This table gives calculated bulk modulus, elastic constant C44, volume per atom and transverse speed of sound of 9 crystals of two elements. The calculations were done with r2SCAN+D4 in VASP.

```json
[
  {"crystal": "BN (zinc blende)", "bulk modulus (GPa)": 396.56, "C44 (GPa)": 473, "volume per atom (Å³)": 5.864, "transverse speed of sound (km/s)": 10.753},
  {"crystal": "AlN (zinc blende)", "bulk modulus (GPa)": 215.58, "C44 (GPa)": 201, "volume per atom (Å³)": 10.329, "transverse speed of sound (km/s)": 6.392},
  {"crystal": "BeS (zinc blende)", "bulk modulus (GPa)": 100.28, "C44 (GPa)": 88, "volume per atom (Å³)": 14.317, "transverse speed of sound (km/s)": 5.423},
  {"crystal": "InN (zinc blende)", "bulk modulus (GPa)": 141.41, "C44 (GPa)": 85, "volume per atom (Å³)": 15.537, "transverse speed of sound (km/s)": 2.830},
  {"crystal": "BeSe (zinc blende)", "bulk modulus (GPa)": 81.69, "C44 (GPa)": 71, "volume per atom (Å³)": 17.071, "transverse speed of sound (km/s)": 3.655},
  {"crystal": "BeTe (zinc blende)", "bulk modulus (GPa)": 61.25, "C44 (GPa)": 53, "volume per atom (Å³)": 22.424, "transverse speed of sound (km/s)": 2.920},
  {"crystal": "CaCd (CsCl type)", "bulk modulus (GPa)": 36.06, "C44 (GPa)": 33, "volume per atom (Å³)": 27.515, "transverse speed of sound (km/s)": 2.179},
  {"crystal": "MgS (zinc blende)", "bulk modulus (GPa)": 62.33, "C44 (GPa)": 32, "volume per atom (Å³)": 22.363, "transverse speed of sound (km/s)": 3.179},
  {"crystal": "CaTl (CsCl type)", "bulk modulus (GPa)": 37.54, "C44 (GPa)": 32, "volume per atom (Å³)": 28.518, "transverse speed of sound (km/s)": 1.665}
]
```

Crystals with higher bulk moduli mostly have smaller volumes per atom. Compare InN and BeS. With 141.41 GPa, the bulk modulus of InN is higher than the 100.28 GPa of BeS, yet its volume per atom, 15.537 Å³, is larger than 14.317 Å³. Down the group, the volume per atom increases steadily: BeS 14.317 Å³, BeSe 17.071 Å³, BeTe 22.424 Å³. The 3 crystals that contain nitrogen have a mean volume per atom of 10.577 Å³, the others one of 22.035 Å³. The volume per atom ranges from 5.864 Å³ for BN to 28.518 Å³ for CaTl.